**Calculated electron affinity, band gap and ionisation energy for films with (11-20) faces**

For 8 films with (11-20) faces, electron affinity, band gap and ionisation energy were calculated with PBE0@PBE, using GPAW. The table gives the results. Geometries were taken from PBE relaxations done before these calculations.

```
crystal,crystal structure,film,electron affinity (eV),band gap (eV),ionisation energy (eV)
Al2InSb3(11-20),P3m1,9.0 Å,3.434,2.005,5.439
Tl3ICl2(11-20),P-6m2,6.9 Å,2.412,3.955,6.367
SrPbCl4(11-20),–,"8 Å, Pb at the surface",2.131,5.521,7.653
AlBN2(11-20),P3m1,8.6 Å,1.767,4.625,6.392
AlGa2As2P(11-20),P3m1,6.0 Å,4.340,1.689,6.029
LaLuO3(11-20),–,"8 Å, La at the surface",0.807,5.063,5.870
BiSb(11-20),R3m,6.7 Å,3.947,1.066,5.013
NaBiF4(11-20),R-3m,6.2 Å,2.031,5.983,8.014
```

4.340 eV for AlGa2As2P(11-20) is the largest electron affinity listed. The smallest is 0.807 eV, for LaLuO3(11-20). Electron affinity and band gap tend to move in opposite directions. A larger electron affinity usually comes with a smaller band gap. SrPbCl4(11-20) and AlBN2(11-20) go against this. SrPbCl4(11-20) has the larger electron affinity (2.131 eV against 1.767 eV), yet its band gap is larger: 5.521 eV against 4.625 eV. Likewise, NaBiF4(11-20) does not follow the rule when set against LaLuO3(11-20). Its electron affinity is larger (2.031 eV against 0.807 eV), but its band gap is larger (5.983 eV against 5.063 eV).